Calculated electron affinity, ionisation energy and minimum direct gap for films with (11-20) faces

The table covers 14 films with (11-20) faces. For each one it lists the electron affinity, ionisation energy and minimum direct gap, as calculated in VASP with r2SCAN+rVV10. The crystal structures were relaxed beforehand with a different method, PBE.

```
crystal             crystal structure                    film  electron affinity (eV)  ionisation energy (eV)  minimum direct gap (eV)
AlGaAsN(11-20)                    R3m                   5.3 Å                   4.220                    5.05                     0.83
Zn4TeSe2S(11-20)                 P3m1                   6.1 Å                   3.455                    5.98                     2.52
CsBiF6(11-20)                     R-3                   4.1 Å                   6.217                    9.87                     3.67
GaAlN2(11-20)                    P3m1                   9.5 Å                   3.459                    6.07                     2.61
Al4InAs2P3(11-20)                 R3m                   4.0 Å                   3.659                    6.02                     2.49
GaAlSb2(11-20)                   P3m1                   8.8 Å                   3.993                    5.15                     1.55
MgZnTe2(11-20)                   P3m1                   4.5 Å                   2.859                    6.07                     3.21
MgZrN2(11-20)                    R-3m                   4.8 Å                   3.393                    3.55                     0.27
Ca3Se2S(11-20)                  P-6m2                  10.2 Å                   2.326                    4.85                     2.67
Ge3Sn(11-20)                      R3m         6.4 Å, H-capped                   3.653                    4.82                     1.47
Ga2SbP(11-20)                       –  8 Å, Sb at the surface                   3.737                    5.22                     1.63
Bi(11-20)                        R-3m                   6.9 Å                   4.349                    4.66                     0.51
Mg2BeCd2Te5(11-20)                R3m                   6.8 Å                   3.556                    5.75                     2.22
AlGa2N3(11-20)                   P3m1                   8.0 Å                   3.901                    5.85                     2.00
```

As a rule, the crystals with a higher ionisation energy also have a larger minimum direct gap, though the rule is not strict. AlGa2N3(11-20) and Ca3Se2S(11-20) run against this: AlGa2N3(11-20) has the higher ionisation energy (5.85 eV against 4.85 eV), yet its minimum direct gap is smaller (2.00 eV against 2.67 eV). The highest ionisation energy in the table belongs to CsBiF6(11-20), at 9.87 eV, and the lowest to MgZrN2(11-20), at 3.55 eV.